**Summary of minimum direct gaps for crystals of space group P3m1 that contain phosphorus**

The following table gives the minimum direct gaps of 9 crystals of space group P3m1 that contain phosphorus, as calculated in FLEUR MaX-R8.1 with PBEsol. All calculations used structures that had been relaxed beforehand with r2SCAN. The mean atomic mass column follows from the chemical formula and does not depend on the calculations. Whether all of these crystals can be made is not something these calculations can tell. Some of them are known only on paper.

| crystal | minimum direct gap (eV) | mean atomic mass (u) |
|---|---|---|
| GaInP2 | 0.57 | 61.62 |
| AlGa2As2P | 1.00 | 57.87 |
| AlGa4InP6 | 0.96 | 50.54 |
| AlGeP | 1.01 | 43.53 |
| Al2GaAsP2 | 1.54 | 43.43 |
| AlB2SbP2 | 0.58 | 38.72 |
| Al3AsP2 | 2.37 | 36.30 |
| Al2GaP3 | 2.02 | 36.10 |
| AlSiP | 1.85 | 28.68 |

The minimum direct gap ranges from 0.57 eV for GaInP2 to 2.37 eV for Al3AsP2. In most cases, a higher mean atomic mass goes together with a smaller minimum direct gap. Comparing AlGa2As2P with AlB2SbP2 shows an exception. The mean atomic mass of AlGa2As2P is higher (57.87 u against 38.72 u), while its minimum direct gap is larger (1.00 eV against 0.58 eV).